**Table of defect formation energy and maximum shift of a host atom for point defects in crystals that contain titanium**

The defect formation energy and maximum shift of a host atom given below were computed for 14 point defects in crystals that contain titanium at the SevenNet-0 level, with SevenNet 0.13.0 used for all runs.

| crystal | crystal structure | defect | defect formation energy (eV) | max. shift of a host atom (Å) |
|---|---|---|---|---|
| Zr3TiO8 | I-42m | O vacancy (4-fold site), cell of 23 atoms | 5.5 | 0.38 |
| BaTi2As2O | P4/mmm | O vacancy, cell of 23 atoms | 5.2 | 0.11 |
| Ti4Nb3Al9 | P4/mmm | Al vacancy (next to 8 Al and 4 Ti), cell of 31 atoms | 1.6 | 0.11 |
| Ba3HfTi2O9 | Cm | O vacancy (site 1 of 6), cell of 29 atoms | 5.0 | 0.27 |
| ZrTiC2 | R-3m | Ti vacancy, cell of 27 atoms | 7.7 | 0.14 |
| TiIrO4 | Pmmm | Ti vacancy (site 1 of 2), cell of 23 atoms | 10.3 | 0.23 |
| La2TiMoN4 | P-6m2 | Mo vacancy, cell of 31 atoms | 2.0 | 0.24 |
| Hf3Ti2Ga3 | P6_3/mcm | Ga-on-Hf antisite, cell of 32 atoms | 0.4 | 0.07 |
| Mg2TiGeO6 | R3 | Ge interstitial, cell of 41 atoms | 6.0 | 0.66 |
| Ba3Ti2TaO9 | P4/mmm | O interstitial, cell of 31 atoms | -0.1 | 0.96 |
| TiGa3 | Cu3Au type | Ga-on-Ti antisite, cell of 32 atoms | 0.8 | 0.02 |
| Ti2GeC | P6_3/mmc | C interstitial, cell of 33 atoms | 1.5 | 0.22 |
| HfTiCo2Sb2 | R3m | Co vacancy (next to 1 Hf, 4 Sb and 3 Ti), cell of 23 atoms | 1.1 | 0.23 |
| Zr2HfTiO8 | I-4 | Cu interstitial, cell of 25 atoms | 3.8 | 0.26 |

In this set of crystals, defect formation energy and maximum shift of a host atom do not appear to be related in any clear way. The largest maximum shift of a host atom in the table is found for the O interstitial in Ba3Ti2TaO9 (0.96 Å), and the smallest maximum shift of a host atom for the Ga-on-Ti antisite in TiGa3 (0.02 Å). The mean maximum shift of a host atom is 0.41 Å for the 7 crystals that contain oxygen and 0.15 Å for all others in the table. The energies given are for neutral defects, where atoms are exchanged with the pure elements.